Calculations with HSE06 in the unnamed plane-wave code gave the ionisation energy, minimum direct gap and electron affinity of 8 films that contain gallium, which are collected in the table. Structural relaxation had been carried out earlier with r2SCAN, not with the method of these calculations.

| crystal | crystal structure | film | ionisation energy (eV) | minimum direct gap (eV) | electron affinity (eV) |
|---|---|---|---|---|---|
| MgGa2SiN4(100) | I-42m | 4.5 Å | 6.2 | 0.3 | 5.85 |
| GaIn4Sb5(100) | I-4m2 | 9.3 Å | 4.9 | 1.2 | 3.69 |
| GaInAs2(11-20) | R3m | 6.2 Å | 5.3 | 1.3 | 4.41 |
| Ga2AgAsSe2(100) | I-4m2 | 4.0 Å | 4.9 | 0.9 | 3.92 |
| Ga3InSb2As2(11-20) | P3m1 | 10.7 Å | 5.0 | 1.2 | 3.83 |
| Ga2InB2Sb5(11-20) | R3m | 8.2 Å | 4.9 | 0.9 | 4.12 |
| AlGa2InSb4(11-20) | R3m | 11.0 Å | 5.0 | 1.2 | 3.88 |
| Ga2In3As3P2(11-20) | R3m | 6.2 Å | 5.5 | 1.3 | 4.42 |

A higher ionisation energy mostly goes together with a larger electron affinity in this table. An exception is found in Ga3InSb2As2(11-20) and Ga2InB2Sb5(11-20): the ionisation energy of Ga3InSb2As2(11-20) is higher (5.0 eV against 4.9 eV), but its electron affinity of 3.83 eV is smaller than the 4.12 eV of Ga2InB2Sb5(11-20). A mean ionisation energy of 5.0 eV is found for the 4 crystals that contain antimony, and one of 5.5 eV for the others.